# Computed mean nearest-neighbour distance, formation energy and density across a set of crystals of two elements

This table reports the mean nearest-neighbour distance, formation energy and density of 9 crystals of two elements, calculated with PET-OMat-S+D3(BJ) using UPET.

```
crystal	mean nearest-neighbour distance (Å)	formation energy (eV/atom)	density (g/cm³)
Si3N4 (Fd-3m)	1.8034	-1.19	4.0
MnS2 (P-1)	2.2254	-0.69	4.2
PI3 (R-3)	2.5271	-0.39	4.6
WSe2 (R3m)	2.5354	-0.55	9.5
RhSb3 (Im-3)	2.6139	-0.37	7.8
CdBr2 (R-3m)	2.7986	-1.12	5.2
SbBr3 (C2/m)	2.8257	-0.89	4.4
BiSe (P-3m1)	2.9355	-0.32	8.2
RbBr (rock salt)	3.4451	-2.00	3.4
```

Of all entries, Si3N4 has the smallest mean nearest-neighbour distance at 1.8034 Å, whereas RbBr reaches 3.4451 Å, the largest mean nearest-neighbour distance listed. For these entries, knowing the mean nearest-neighbour distance does not allow the density to be judged in any clear way.